Here we collect the densities of 11 crystals of two elements. The values come from calculations with r2SCAN+SOC, run in the unnamed plane-wave code. The mean atomic mass is not a calculated result. It follows from the formula.

```json
[
  {"crystal": "Al2Ru", "structure": "Pnma", "mean atomic mass (u)": 51.68, "density (g/cm³)": 6.20},
  {"crystal": "BaPb2", "structure": "Pnma", "mean atomic mass (u)": 183.91, "density (g/cm³)": 7.96},
  {"crystal": "AlPt3", "structure": "I4/mcm", "mean atomic mass (u)": 153.06, "density (g/cm³)": 17.27},
  {"crystal": "MgAg3", "structure": "P6_3/mmc", "mean atomic mass (u)": 86.98, "density (g/cm³)": 8.28},
  {"crystal": "Ag3Au2", "structure": "R-3m", "mean atomic mass (u)": 143.51, "density (g/cm³)": 13.81},
  {"crystal": "InP", "structure": "zinc blende", "mean atomic mass (u)": 72.90, "density (g/cm³)": 4.70},
  {"crystal": "SbO2", "structure": "C2/c", "mean atomic mass (u)": 51.25, "density (g/cm³)": 6.61},
  {"crystal": "CaF2", "structure": "fluorite", "mean atomic mass (u)": 26.02, "density (g/cm³)": 3.22},
  {"crystal": "PtSi", "structure": "Pnma", "mean atomic mass (u)": 111.58, "density (g/cm³)": 12.32},
  {"crystal": "PbF2", "structure": "fluorite", "mean atomic mass (u)": 81.73, "density (g/cm³)": 7.86},
  {"crystal": "Si5Pb3", "structure": "Pmm2", "mean atomic mass (u)": 95.25, "density (g/cm³)": 5.93}
]
```

There is a trend between the mean atomic mass and the density. Crystals with a higher mean atomic mass mostly show a higher density. BaPb2 and Ag3Au2 break the pattern. The mean atomic mass is 183.91 u for BaPb2 and 143.51 u for Ag3Au2. The density is 7.96 g/cm³ for BaPb2 and 13.81 g/cm³ for Ag3Au2, so that of BaPb2 is lower.

BaPb2 is less dense than Ag3Au2, although its atoms are heavier. The reason is that they take up more room: 38.4 Å³ per atom against 17.3 Å³. AlPt3 has the highest density in the table, 17.27 g/cm³. CaF2 has the lowest, 3.22 g/cm³.